# Crystals that contain silicon compared by minimum direct gaps

For 7 crystals that contain silicon, the following table gives the minimum direct gaps as calculated with HSE06@PBE in GPAW. The atomic positions and cell shapes were relaxed in advance, using r2SCAN. Unlike the other columns, the mean atomic mass needs no calculation: it comes straight from the formula.

| crystal | structure | mean atomic mass (u) | minimum direct gap (eV) |
|---|---|---|---|
| Si3Sn | P-4m2 | 51 | 1.00 |
| SiGe3 | P-4m2 | 61 | 1.20 |
| SiGe | C2/m | 50 | 1.44 |
| Si4GeC5 | Cm | 25 | 2.94 |
| HfSi4GeN8 | Pm | 34 | 4.35 |
| Si2GeSnO8 | Pmmm | 31 | 4.36 |
| SiCO4 | I4_1md | 17 | 7.10 |

A higher mean atomic mass mostly goes with a smaller minimum direct gap in this table, although the trend is not strict. Not all crystals follow this pattern. The mean atomic mass is higher for SiGe3 (61 u) than for Si3Sn (51 u), whereas the minimum direct gap of SiGe3 (1.20 eV) is larger than that of Si3Sn (1.00 eV). The minimum direct gap ranges from 1.00 eV for Si3Sn up to 7.10 eV for SiCO4.